Surface energy, band gap and electron affinity of films that contain phosphorus from calculation

Using Quantum ESPRESSO, we computed the surface energy, band gap and electron affinity of 9 films that contain phosphorus at the PBE level. The results are listed in the table.

\begin{tabular}{lrrrrr}
\hline
crystal & crystal structure & film & surface energy (J/m²) & band gap (eV) & electron affinity (eV) \\
\hline
AlGa2B2P5(11-20) & R3m & 7.2 Å & 0.54 & 0.97 & 4.38 \\
Ga3In2P5(100) & Imm2 & 6.0 Å & 0.69 & 0.70 & 4.67 \\
In5As2P3(100) & I-4m2 & 4.3 Å & 0.42 & 1.55 & 3.61 \\
Al4GaP5(11-20) & R3m & 5.8 Å & 0.92 & 0.48 & 5.10 \\
Al3GaAs3P(010) & Cm & 6.0 Å & 0.75 & 0.38 & 4.98 \\
Al4AsP3(11-20) & R3m & 9.8 Å & 0.83 & 0.94 & 4.62 \\
MgGeP2(110) & I-42d & 8.2 Å & 0.69 & 1.04 & 4.36 \\
GaAlP2(010) & Pmc2\_1 & 13.4 Å & 0.63 & 1.40 & 4.08 \\
GaIn2AsP2(010) & Imm2 & 8.3 Å & 0.56 & 0.94 & 4.08 \\
\hline
\end{tabular}

The largest band gap in the table belongs to In5As2P3(100) (1.55 eV) and the smallest band gap to Al3GaAs3P(010) (0.38 eV). A larger electron affinity is, for most of the crystals, accompanied by a smaller band gap.

This trend is not without exceptions. AlGa2B2P5(11-20) has a larger electron affinity than GaIn2AsP2(010) (4.38 eV against 4.08 eV), yet its band gap is larger (0.97 eV against 0.94 eV). The mean band gap is 0.81 eV among the 6 crystals that contain gallium and 1.18 eV among the remaining ones.